# Calculated isotopically pure lattice thermal conductivity at 300 K and Poisson's ratio of crystals that contain arsenic

Calculations with PBEsol, run in VASP, provide the isotopically pure lattice thermal conductivity at 300 K and Poisson's ratio of the 7 crystals that contain arsenic listed below.

| crystal | lattice thermal conductivity at 300 K, single isotopes (W/(m K)) | Poisson's ratio |
|---|---|---|
| SrMg2AsP (P3m1) | 6.1 | 0.204 |
| AlAs (P4_2/mnm) | 22.5 | 0.336 |
| Al2SbAs (P3m1) | 29.0 | 0.277 |
| AlInAsP (P3m1) | 30.5 | 0.289 |
| In3AsP2 (I-4m2) | 32.2 | 0.292 |
| GaAlAs2 (I-42d) | 33.6 | 0.257 |
| Al4As3P (R3m) | 46.6 | 0.271 |

The Poisson's ratio is highest for AlAs, with 0.336, and lowest for SrMg2AsP, with 0.204. The Poisson's ratio and the isotopically pure lattice thermal conductivity at 300 K show no evident connection across these crystals.